Table of formation energy and net spin moment per atom for crystals that contain indium

Here we collect calculated formation energy and net spin moment per atom for 10 crystals that contain indium. The calculations used PBE and were run in VASP.

```
crystal              formation energy (eV/atom)  net moment per atom (μB)
InNi3Hg (P6_3/mmc)                         0.05                     0.000
InNiO3 (P4mm)                             -0.80                     0.125
TaIn6Fe6 (P6/mmm)                          0.19                     1.019
LuIn3Fe (P4/mmm)                          -0.11                     0.126
In2CoSn (P3m1)                             0.18                     0.192
BaIn2Co4Ge4 (I-42m)                       -0.26                     0.000
InFe6Ge6 (P6/mmm)                         -0.01                     0.000
CaIn4Fe (Cmcm)                            -0.11                     0.000
EuAl2In2 (Imm2)                           -0.22                     1.398
Mn3In4Ni8Re (Pm-3m)                       -0.01                     0.777
```

We see no clear trend connecting the formation energy to the net spin moment per atom here.